## Calculated formation energy, lattice parameter a, band gap on the k-point mesh and net spin moment per atom for crystals of space group Im-3m that contain fluorine

The table gives formation energy, lattice parameter a, band gap on the k-point mesh and net spin moment per atom for 10 crystals of space group Im-3m that contain fluorine, calculated with PBE+U in VASP. Zero stands for any gap under 0.1 eV.

```
crystal      formation energy (eV/atom)  a (Å)  gap on the k-point mesh (eV)  net moment per atom (μB)
Mn3IrF12                          −2.50   8.00                           0.0                     0.750
AlCo3F12                          −2.56   7.58                           0.7                     0.750
K4ZnNi3F12                        −2.71   8.16                           4.6                     0.100
Mn3AsF12                          −2.72   8.03                           0.0                     0.875
Na4MgFe3F12                       −2.87   8.16                           2.4                     0.600
K4MgNi3F12                        −2.90   8.12                           5.2                     0.100
Cr3SbF12                          −2.90   8.04                           1.5                     0.187
Cr3BiF12                          −2.91   8.14                           2.7                     0.187
Rb4Mn3ZnF12                       −2.97   8.56                           3.2                     0.250
K4MgMn3F12                        −3.17   8.42                           3.5                     0.250
```

As a rule, though not in every case, the crystals with a larger band gap on the k-point mesh have a smaller net spin moment per atom. An exception is Rb4Mn3ZnF12. Its band gap on the k-point mesh, 3.2 eV, is larger than that of Cr3SbF12, 1.5 eV, but its net spin moment per atom, 0.250 μB, is larger than the 0.187 μB of Cr3SbF12.